### Calculated density, formation energy and volume per atom of crystals of space group Amm2 that contain sulfur

This table covers 7 crystals of space group Amm2 that contain sulfur. The columns give density, formation energy and volume per atom, calculated with r2SCAN+rVV10 in VASP 6.6.1. The mean atomic mass comes from the formula, not from the calculations.

```json
[
  {"crystal": "Pb2SeS", "density (g/cm³)": 8.02, "formation energy (eV/atom)": -0.66, "volume per atom (Å³)": 27.21, "mean atomic mass (u)": 131},
  {"crystal": "PbSnS2", "density (g/cm³)": 6.52, "formation energy (eV/atom)": -0.63, "volume per atom (Å³)": 24.82, "mean atomic mass (u)": 98},
  {"crystal": "Cd2SeS", "density (g/cm³)": 5.99, "formation energy (eV/atom)": -0.57, "volume per atom (Å³)": 23.27, "mean atomic mass (u)": 84},
  {"crystal": "Nb3Ag2TeS6", "density (g/cm³)": 5.74, "formation energy (eV/atom)": -1.00, "volume per atom (Å³)": 19.63, "mean atomic mass (u)": 68},
  {"crystal": "Sn2SeS", "density (g/cm³)": 5.73, "formation energy (eV/atom)": -0.49, "volume per atom (Å³)": 25.23, "mean atomic mass (u)": 87},
  {"crystal": "Zn2SeS", "density (g/cm³)": 5.06, "formation energy (eV/atom)": -0.54, "volume per atom (Å³)": 19.82, "mean atomic mass (u)": 60},
  {"crystal": "Ge2SeS", "density (g/cm³)": 4.98, "formation energy (eV/atom)": -0.20, "volume per atom (Å³)": 21.36, "mean atomic mass (u)": 64}
]
```

The volume per atom is largest for Pb2SeS (27.21 Å³) and smallest for Nb3Ag2TeS6 (19.63 Å³). A higher mean atomic mass mostly goes with a larger volume per atom.

PbSnS2 and Sn2SeS break the trend. The mean atomic mass is higher for PbSnS2 (98 u) than for Sn2SeS (87 u). The volume per atom is smaller for PbSnS2 (24.82 Å³) than for Sn2SeS (25.23 Å³). Series with one element moving down a group: Ge2SeS 21.36 Å³, Sn2SeS 25.23 Å³, Pb2SeS 27.21 Å³. The volume per atom rises at each step.